### Maximum atomic spin moments of crystals that contain titanium

The table below lists the maximum atomic spin moments of 15 crystals that contain titanium, as calculated with SCAN in VASP 6.6.1. The geometries entering these calculations come from an earlier relaxation with PBEsol. Unlike the other columns, the mean atomic mass is not calculated but taken from the formula.

\begin{tabular}{lrrr}
\hline
crystal & structure & mean atomic mass (u) & max. spin moment of an atom (μB) \\
\hline
HfTiWMoO8 & Pm & 52.84 & 1.900 \\
TiTaN2O & Fmmm & 54.57 & 0.910 \\
HfTi2WO8 & Pmmm & 48.84 & 0.920 \\
Hf2TiNbO8 & Pmmm & 52.15 & 0.403 \\
TiCrCN & Cm & 31.47 & 2.293 \\
EuTiO3 & cubic perovskite & 49.56 & 6.537 \\
TiAlO3 & R3c & 24.57 & 0.900 \\
TiMnS4 & P2\_1/c & 38.51 & 3.040 \\
TiCo8Mo3 & P-4m2 & 67.27 & 1.571 \\
Hf2TiWO8 & Cmm2 & 59.72 & 1.176 \\
Hf2TiNbO8 & P2 & 52.15 & 0.506 \\
HfTi2NbO8 & Cmm2 & 41.26 & 0.384 \\
TiMnO3 & R-3 & 30.16 & 4.405 \\
TiRuPb2O6 & I4/m & 65.93 & 1.392 \\
TiF3 & ReO3 type & 26.22 & 0.930 \\
\hline
\end{tabular}

No clear connection between the mean atomic mass and the maximum atomic spin moment can be seen among these crystals. Although the mean atomic mass is almost equal for HfTi2WO8 (48.84 u) and EuTiO3 (49.56 u), the maximum atomic spin moment differs markedly, at 0.920 μB against 6.537 μB. These calculations do not determine whether every crystal listed can be made. Several exist only on paper.